# Crystals of space group P-3m1: band gaps

The band gaps below were calculated for 11 crystals of space group P-3m1 with PBEsol, using FLEUR. All crystal structures had first been relaxed with LDA. Mean atomic masses are fixed by the formulas and need no calculation.

```
crystal,mean atomic mass (u),band gap (eV)
ScGaCu2O4,38.22,1.22
ZnPtSi2,79.16,0.00
ScAlCu2O4,32.88,2.01
CaZn2Sb2,82.87,0.00
Gd2O3,72.50,3.03
LaSc2BiO6,53.38,1.40
HfMoN2,75.61,0.00
Co2NiGe6,68.04,0.00
CuPtSn2,124.01,0.00
ScInCu2O4,43.86,0.89
Y2O3,45.16,4.17
```

Replacing one element by its heavier group neighbours lowers the band gap each time: ScAlCu2O4 2.01 eV, ScGaCu2O4 1.22 eV, ScInCu2O4 0.89 eV. As mean atomic mass rises, band gap mostly falls. Gd2O3 and ScInCu2O4 break the pattern. The mean atomic mass of Gd2O3 is higher (72.50 u against 43.86 u), but its band gap is larger (3.03 eV against 0.89 eV). The 6 entries that contain oxygen average 2.12 eV in band gap, against 0.00 eV for all other entries. The PBEsol band gaps are usually smaller than measured values. Whether each of these crystals can be made is not shown by such calculations, and some are known only on paper.